# Data set: elastic constant C33, bulk modulus, elastic constant C44 and density of crystals of four elements

The table below collects the elastic constant C33, bulk modulus, elastic constant C44 and density for 18 crystals of four elements. Every value comes from a MACE-MPA-0 calculation carried out in MACE.

```
crystal,structure,C33 (GPa),bulk modulus (GPa),C44 (GPa),density (g/cm³)
K2Ca2AsP,P4mm,37.51,23,4.6,2.29
CaPbC2O6,R-3,58.89,65,25.0,4.37
Mg2ZnBeTe4,R3m,91.05,46,14.3,4.34
GaIn2AsP2,I-4m2,95.24,64,38.6,4.72
Sr2CrMoO8,I-4m2,133.01,54,18.3,3.69
TiPbSO2,P4/mmm,152.85,110,35.6,6.77
Li2SnPbO4,P-6m2,178.85,75,35.6,5.76
ScAlBi2O6,R-3,197.01,100,51.3,7.62
EuTiSO2,P4/mmm,215.44,136,44.9,5.79
Al2FeRuO6,R3,246.85,180,64.0,5.19
Zr4NiPt3Ge4,R3m,263.46,164,53.5,9.37
CoPdSiGe,P4mm,267.98,147,69.6,8.17
ZrTa2SiC2,P-3m1,268.23,199,59.8,10.11
ZrCrMoN3,P3m1,303.32,221,92.3,7.51
GaIn3Cu4O8,P-3m1,310.28,118,19.0,6.06
Sr2ZrHfO6,P4/mmm,324.26,160,77.5,6.20
LiTiCo6C2,P4/mmm,335.21,191,49.2,6.87
ScTaNO,P-6m2,518.51,264,129.4,9.83
```

The elastic constants C33 and bulk moduli in the table broadly rise together, so that a crystal with a higher elastic constant C33 usually also has a higher bulk modulus. One departure from this trend is GaIn3Cu4O8: its elastic constant C33 of 310.28 GPa is higher than that of Al2FeRuO6 (246.85 GPa), yet its bulk modulus, 118 GPa, is lower than the 180 GPa of Al2FeRuO6. The bulk modulus ranges from 23 GPa for K2Ca2AsP up to 264 GPa for ScTaNO. For the 4 crystals that contain zirconium, the mean bulk modulus comes to 186 GPa, against 112 GPa for the other entries.